## The volume per atom and formation energy of crystals that contain tellurium

The table below holds the volume per atom and formation energy of 12 crystals that contain tellurium, obtained from PET-OMAD-S calculations performed in UPET.

```
crystal               volume per atom (Å³)  formation energy (eV/atom)
Rb2Te (antifluorite)                49.923                     -0.9841
K4PbTe3 (I4/mcm)                    35.423                     -0.7710
Mg6HgTe7 (R3m)                      33.516                     -0.7244
ScTe (zinc blende)                  33.115                     -0.7402
Mg2CdWTe6 (Fm-3m)                   32.395                      0.4060
Cd2HgTe2Se (I-4m2)                  32.243                     -0.3450
Sn3PbTe4 (Pm-3m)                    31.651                     -0.3124
Hg3Pb3TeSe2S3 (P31m)                31.471                     -0.1943
Ba3Zr2Te3S4 (I4mm)                  30.794                     -1.5380
Na2CdSnTe4 (I-42m)                  29.663                     -0.4986
TiSn3Te4S4 (C2/m)                   26.733                     -0.4436
Mg2Zn3TeS4 (R3m)                    22.212                     -0.8718
```

With 0.4060 eV/atom, Mg2CdWTe6 shows the highest formation energy. Ba3Zr2Te3S4 shows the lowest, with -1.5380 eV/atom. No consistent trend connects the formation energy with the volume per atom here. A mean formation energy of -0.1459 eV/atom is found for the 3 crystals that contain cadmium, against -0.7311 eV/atom for all others.